Table of electron affinity, ionisation energy and minimum direct gap for sheets that contain selenium

The table lists the electron affinity, ionisation energy and minimum direct gap of 8 sheets that contain selenium, calculated with PBEsol+D3(BJ) in VASP. Relaxation of the crystal structures had been done with PBE+D3(BJ) before the present calculations.

```
crystal              form  electron affinity (eV)  ionisation energy (eV)  minimum direct gap (eV)
GaSe         single layer                     3.9                     5.9                    2.073
GeAsSe           2 layers                     4.0                     5.6                    1.691
In2SeS           2 layers                     4.6                     5.8                    1.217
SnSeS            2 layers                     5.3                     6.2                    0.972
As4Se3S3     single layer                     4.5                     5.3                    0.933
InSe             3 layers                     4.8                     5.5                    0.806
Sb2TeSeS         3 layers                     4.8                     5.3                    0.470
Bi3SbTe3Se3      2 layers                     4.8                     5.2                    0.445
```

As a tendency, the ionisation energy is higher in those crystals whose minimum direct gap is larger. The tendency does not hold for GeAsSe and SnSeS. Although GeAsSe has a larger minimum direct gap (1.691 eV, compared with 0.972 eV), its ionisation energy is lower: 5.6 eV against 6.2 eV. With 6.2 eV, SnSeS has the highest ionisation energy of all, while the ionisation energy of Bi3SbTe3Se3, 5.2 eV, is the lowest in the table.